Table of mean nearest-neighbour distance and density of states near the Fermi level for single layers that contain sulfur

We list 15 single layers that contain sulfur in the table below. Each row shows the mean nearest-neighbour distance and density of states near the Fermi level of one crystal. These values were computed with PBE in GPAW.

\begin{tabular}{lrr}
\hline
crystal & mean nearest-neighbour distance (Å) & DOS within 0.2 eV of the Fermi level (states/eV per atom) \\
\hline
WSnS4 & 2.4551 & 0.330 \\
ZrVSe2S2 & 2.4878 & 0.518 \\
ScNb2InSe4S4 & 2.5054 & 0.183 \\
TaNbS4 & 2.4767 & 0.759 \\
GaAgSeS & 2.4729 & 0.741 \\
HfWS4 & 2.4592 & 0.546 \\
NbW2Se3S3 & 2.4642 & 0.396 \\
MnAlGaS4 & 2.3230 & 0.249 \\
NbSn3S8 & 2.5387 & 0.365 \\
Re3Se5S & 2.4781 & 0.655 \\
TiMo2Se3S3 & 2.4595 & 0.433 \\
CoS2 & 2.2489 & 1.035 \\
Ga2Hg2Se3S & 2.5513 & 0.537 \\
NbMoSe2S2 & 2.4717 & 0.548 \\
Ta2PdSe2S4 & 2.4532 & 0.134 \\
\hline
\end{tabular}

The highest density of states near the Fermi level belongs to CoS2. The lowest density of states near the Fermi level belongs to Ta2PdSe2S4. In this table, the density of states near the Fermi level and the mean nearest-neighbour distance show no clear relation.